**Results for crystals of space group P4_2/nmc: electronic permittivity, volume per atom and birefringence**

Here are the electronic permittivity, volume per atom and birefringence I got for 8 crystals of space group P4_2/nmc. All values were calculated in VASP with PBEsol.

```
crystal  electronic relative permittivity  volume per atom (Å³)  birefringence, extraordinary less ordinary index
TiO2                                 8.08                   9.7                                            -0.447
NaClO4                               2.20                  14.1                                             0.002
HfO2                                 5.13                  10.8                                            -0.105
RbClO4                               2.20                  17.4                                             0.001
KClO4                                2.20                  16.0                                             0.003
NaBH4                                2.66                   8.8                                            -0.025
ZrO2                                 5.59                  11.1                                            -0.126
CsClO4                               2.23                  19.7                                             0.000
```

There was a general tendency for a higher electronic permittivity to go with a smaller volume per atom. This did not hold for ZrO2 compared with NaBH4. With a higher electronic permittivity of 5.59 against 2.66, ZrO2 still had a larger volume per atom, 11.1 Å³ against 8.8 Å³. In terms of volume per atom, CsClO4 was at the top with 19.7 Å³ and NaBH4 at the bottom with 8.8 Å³. Taking only the 4 crystals that contain chlorine, I got a mean volume per atom of 16.8 Å³. The others gave a mean of 10.1 Å³. Down one group, the volume per atom increased at each step, as the series NaClO4 14.1 Å³, KClO4 16.0 Å³, RbClO4 17.4 Å³, CsClO4 19.7 Å³ showed.